Listed below are the density, formation energy and volume per atom of 13 crystals of space group Cmcm, as calculated with PET-MAD-S 1.6 using UPET 0.3.1. Unlike the other columns, the mean atomic mass is not obtained from the calculations but from the formula of each crystal.

```
crystal    density (g/cm³)  formation energy (eV/atom)  volume per atom (Å³)  mean atomic mass (u)
CaSi                 2.380                     -0.6121                  23.8                  34.1
MgAl2                2.435                      0.0267                  17.8                  26.1
CaLiF3               2.737                     -3.6142                  12.6                  20.8
CsAg2Cl3             4.059                     -1.1757                  31.0                  75.8
CsCuCl2              4.123                     -1.4277                  26.9                  66.8
Al2In                4.677                      0.1328                  20.0                  56.3
Ca2AuP               4.864                     -0.9963                  26.3                  77.0
BaAsF                5.354                     -2.6237                  23.9                  77.1
Li2La2Ge3            5.545                     -0.8091                  21.8                  72.8
Ca2AuC               5.751                      0.0080                  20.9                  72.3
GaIn3Te4             5.903                     -0.3867                  32.5                 115.6
InSb                 6.887                     -0.0457                  28.5                 118.3
InPb2N               9.594                      0.3766                  23.5                 135.8
```

In general, a larger volume per atom is accompanied by a higher mean atomic mass. Counter to this tendency, the mean atomic mass of CsAg2Cl3 (75.8 u) is lower than that of InPb2N (135.8 u), even though the volume per atom of CsAg2Cl3 is larger (31.0 Å³ vs 23.5 Å³). A further exception is found for CaSi and Ca2AuC: CaSi has the larger volume per atom of the two (23.8 Å³ against 20.9 Å³), yet its mean atomic mass (34.1 u) is lower than that of Ca2AuC (72.3 u). A similar volume per atom does not imply a similar mean atomic mass, as the comparison of BaAsF (23.9 Å³, 77.1 u) with InPb2N (23.5 Å³, 135.8 u) shows. The largest volume per atom in the table is found for GaIn3Te4, at 32.5 Å³, and the smallest for CaLiF3, at 12.6 Å³.